Band gap and transverse speed of sound of crystals that contain gallium

For 14 crystals that contain gallium, the band gap and transverse speed of sound given here were calculated with LDA, using CP2K.

| crystal | band gap (eV) | transverse speed of sound (km/s) |
|---|---|---|
| YGa3 (Cu3Au type) | 0.000 | 2.58 |
| GaIn2As3 (P3m1) | 0.000 | 2.37 |
| Ga4AsP3 (P-43m) | 1.150 | 3.43 |
| AlGaIn2Bi2As2 (Pmm2) | 0.000 | 1.99 |
| Ga3Sb2P (Imm2) | 0.171 | 2.72 |
| GaInBiAs (Pmm2) | 0.000 | 1.90 |
| Ga3As2P (Imm2) | 0.821 | 3.12 |
| GaIn3Sb2As2 (Pmm2) | 0.000 | 2.11 |
| Al2Ga2SbAs3 (Cmm2) | 0.480 | 2.93 |
| AlGaIn2Sb2As2 (Pmm2) | 0.000 | 2.32 |
| GaInAsN (R3m) | 0.000 | 2.56 |
| AlGaIn2As2P2 (Fmm2) | 0.668 | 2.83 |
| AlGa2In3Sb6 (P31m) | 0.000 | 2.16 |
| GaN (rock salt) | 0.362 | 4.67 |

Among these crystals, GaN has the highest transverse speed of sound, at 4.67 km/s, and GaInBiAs the lowest, at 1.90 km/s. As a rule, though with some exceptions, the crystals with the larger band gaps also have the higher transverse speeds of sound. Ga3As2P goes against this trend. Its band gap is larger than that of GaN, 0.821 eV against 0.362 eV. Yet its transverse speed of sound is lower, 3.12 km/s against 4.67 km/s. Averaged over the 8 crystals that contain indium, the transverse speed of sound is 2.28 km/s, compared with 3.24 km/s for the rest. These results do not establish that every crystal listed can be made. Some of them are known only from calculations.